# Results for crystals of space group R-3m that contain tin: net spin moment per atom and lattice parameter a

Listed below are 11 crystals of space group R-3m that contain tin together with their net spin moment per atom and lattice parameter a, as obtained from calculations with PBE+U in VASP. Unlike the other columns, the mean atomic mass is derived from the formula alone and not from the calculations.

| crystal | net moment per atom (μB) | mean atomic mass (u) | a (Å) |
|---|---|---|---|
| K2Ni3SnF12 | 0.111 | 33.4 | 7.298 |
| Rb2Co3SnF12 | 0.500 | 38.6 | 7.420 |
| Y4V3SnO14 | 0.136 | 38.7 | 7.213 |
| Cs2Mn3SnF12 | 0.278 | 43.2 | 7.719 |
| Cs2Ni3SnF12 | 0.111 | 43.8 | 7.418 |
| Eu5ZrSn4O15 | 1.400 | 62.6 | 5.828 |
| EuNb6GeSn4 | 0.578 | 104.7 | 5.785 |
| GdNb6Sn5 | 0.582 | 109.0 | 5.839 |
| GdNb6Sn4Pb | 0.583 | 116.4 | 5.850 |
| LiGd4Sn15 | 0.000 | 120.8 | 6.662 |
| EuNb3W3Sn5 | 0.584 | 131.3 | 5.815 |

Among the entries, Cs2Mn3SnF12 has the largest lattice parameter a, at 7.719 Å, and EuNb6GeSn4 has the smallest lattice parameter a, at 5.785 Å. Crystals with a higher mean atomic mass tend to have a smaller lattice parameter a, although the relation is not strict. The trend does not hold for all pairs. The mean atomic mass of Cs2Mn3SnF12 is higher than that of K2Ni3SnF12 (43.2 u against 33.4 u), but its lattice parameter a is larger (7.719 Å against 7.298 Å). LiGd4Sn15 and Eu5ZrSn4O15 also depart from the tendency. The mean atomic mass of LiGd4Sn15 is higher (120.8 u compared with 62.6 u), but its lattice parameter a is larger, at 6.662 Å against 5.828 Å for Eu5ZrSn4O15.